The lattice parameter a and density of crystals of the CsCl type

In this table you will find 10 crystals of the CsCl type. I computed their lattice parameter a and density with BLYP+D3(BJ), running VASP 6.6.1. The column with the mean atomic mass needs no calculation, since the formula already fixes it.

```
crystal  a (Å)  density (g/cm³)  mean atomic mass (u)
PbTe     4.079             8.19                   167
SnTe     3.864             7.09                   123
TaTe     3.385            13.21                   154
TiAl     3.101             4.17                    37
ClO      2.986             3.21                    26
TiCo     2.917             7.14                    53
AlCu     2.911             6.10                    45
AlFe     2.828             6.08                    41
MgB      2.821             2.60                    18
LiF      2.479             2.83                    13
```

Where the lattice parameter a is larger, the mean atomic mass is mostly higher as well. Compare TiAl and TiCo. The lattice parameter a is 3.101 Å for TiAl and 2.917 Å for TiCo, the mean atomic mass 37 u and 53 u. Here the crystal with the larger lattice parameter a has the lower mean atomic mass, contrary to the trend. Here is another case that does not fit. Compared with AlCu, ClO has the larger lattice parameter a, 2.986 Å against 2.911 Å, and still its mean atomic mass is lower: 26 u as opposed to 45 u.